# Single layers: mean nearest-neighbour distance and minimum direct gap

We report mean nearest-neighbour distance and minimum direct gap of 15 single layers, all computed with MS2 using GPAW 26.7.0.

```
crystal,mean nearest-neighbour distance (Å),minimum direct gap (eV)
ScAsTeSe2,2.731,0.29
MoTe2,2.700,1.23
GeBiSbTe4,2.962,0.62
PtTe2,2.662,1.23
GaSe,2.456,2.59
GaSbSe3,2.664,1.27
WMoSe4,2.519,1.55
HfS2,2.541,2.32
Ga2SeS,2.409,2.65
BN,1.442,5.25
ScBiTeSe2,2.835,0.85
HfTeS,2.646,0.77
AlN,1.797,4.01
WMoS4,2.403,1.77
GaGeTe,2.512,1.38
```

The minimum direct gap ranges from 0.29 eV for ScAsTeSe2 to 5.25 eV for BN. Minimum direct gap and mean nearest-neighbour distance tend to move in opposite directions across the table. An exception is MoTe2: its minimum direct gap is larger than that of HfTeS (1.23 eV against 0.77 eV), yet its mean nearest-neighbour distance is larger (2.700 Å against 2.646 Å).